# Fermi velocity and density of states near the Fermi level for crystals of two elements

For this exercise, 8 crystals of two elements were calculated with PBEsol in FLEUR MaX-R8.1, and the table gives their Fermi velocity and density of states near the Fermi level. The crystal structures used here had been relaxed beforehand with PBE. Unlike the other columns, the mean atomic mass comes straight from the formula and not from the calculations.

```json
[
  {"crystal": "LaO", "structure": "rock salt", "mean atomic mass (u)": 77, "mean Fermi velocity (×10⁵ m/s)": 6.8, "DOS within 0.2 eV of the Fermi level (states/eV per atom)": 0.52},
  {"crystal": "ZrS", "structure": "rock salt", "mean atomic mass (u)": 62, "mean Fermi velocity (×10⁵ m/s)": 7.7, "DOS within 0.2 eV of the Fermi level (states/eV per atom)": 0.71},
  {"crystal": "IrRu2", "structure": "Immm", "mean atomic mass (u)": 131, "mean Fermi velocity (×10⁵ m/s)": 5.7, "DOS within 0.2 eV of the Fermi level (states/eV per atom)": 1.00},
  {"crystal": "TaGa", "structure": "Cmmm", "mean atomic mass (u)": 125, "mean Fermi velocity (×10⁵ m/s)": 5.5, "DOS within 0.2 eV of the Fermi level (states/eV per atom)": 0.41},
  {"crystal": "SmO", "structure": "rock salt", "mean atomic mass (u)": 83, "mean Fermi velocity (×10⁵ m/s)": 0.6, "DOS within 0.2 eV of the Fermi level (states/eV per atom)": 3.68},
  {"crystal": "MnNi3", "structure": "Pmmm", "mean atomic mass (u)": 58, "mean Fermi velocity (×10⁵ m/s)": 1.9, "DOS within 0.2 eV of the Fermi level (states/eV per atom)": 1.32},
  {"crystal": "WP", "structure": "I4_1md", "mean atomic mass (u)": 107, "mean Fermi velocity (×10⁵ m/s)": 4.7, "DOS within 0.2 eV of the Fermi level (states/eV per atom)": 0.55},
  {"crystal": "PtGe", "structure": "wurtzite", "mean atomic mass (u)": 134, "mean Fermi velocity (×10⁵ m/s)": 8.8, "DOS within 0.2 eV of the Fermi level (states/eV per atom)": 0.35}
]
```

The Fermi velocity ranges from 0.6 ×10⁵ m/s for SmO up to 8.8 ×10⁵ m/s for PtGe. Crystals with a higher density of states near the Fermi level mostly have a lower Fermi velocity. Not every pair follows this. Although ZrS has a higher density of states near the Fermi level than TaGa (0.71 states/eV per atom against 0.41 states/eV per atom), its Fermi velocity is higher (7.7 ×10⁵ m/s against 5.5 ×10⁵ m/s). The trend also fails for IrRu2 and WP: IrRu2 has the higher density of states near the Fermi level of the two (1.00 states/eV per atom against 0.55 states/eV per atom), but its Fermi velocity is higher, 5.7 ×10⁵ m/s compared with 4.7 ×10⁵ m/s for WP.